### Volume per atom, formation energy and Fermi velocity, computed for crystals of two elements

This table lists volume per atom, formation energy and Fermi velocity for 10 crystals of two elements, all calculated with WC in SIESTA 5.4.2.

| crystal | structure | volume per atom (Å³) | formation energy (eV/atom) | mean Fermi velocity (×10⁵ m/s) |
|---|---|---|---|---|
| SnAs | rock salt | 24.03 | -0.1202 | 15.040 |
| ZnAu | CsCl type | 15.46 | -0.2509 | 14.981 |
| Ag3Au | P-6m2 | 17.02 | -0.0196 | 13.189 |
| Al3Ag | Cu3Au type | 16.60 | 0.0162 | 13.019 |
| Ag3Pd | Cu3Au type | 16.25 | -0.0461 | 9.270 |
| NbW | Cmmm | 16.58 | -0.0578 | 7.667 |
| TaNb3 | Fm-3m | 17.71 | -0.0001 | 5.332 |
| NiCu2 | Immm | 10.93 | 0.0327 | 4.654 |
| Nb3Ag | Cu3Au type | 17.46 | 0.2406 | 3.775 |
| Ta3Ag | Cu3Au type | 17.46 | 0.2692 | 3.738 |

Of all the crystals listed, SnAs comes out with the highest Fermi velocity, 15.040 ×10⁵ m/s, while Ta3Ag has the lowest, 3.738 ×10⁵ m/s. Crystals with a higher Fermi velocity mostly have a lower formation energy. Ag3Au and NbW don't follow the trend. The Fermi velocity of Ag3Au is 13.189 ×10⁵ m/s, that of NbW 7.667 ×10⁵ m/s, yet Ag3Au has the higher formation energy: -0.0196 eV/atom against -0.0578 eV/atom. If you split off the 3 crystals that contain niobium, their average Fermi velocity is 5.591 ×10⁵ m/s, compared with 10.556 ×10⁵ m/s for the others.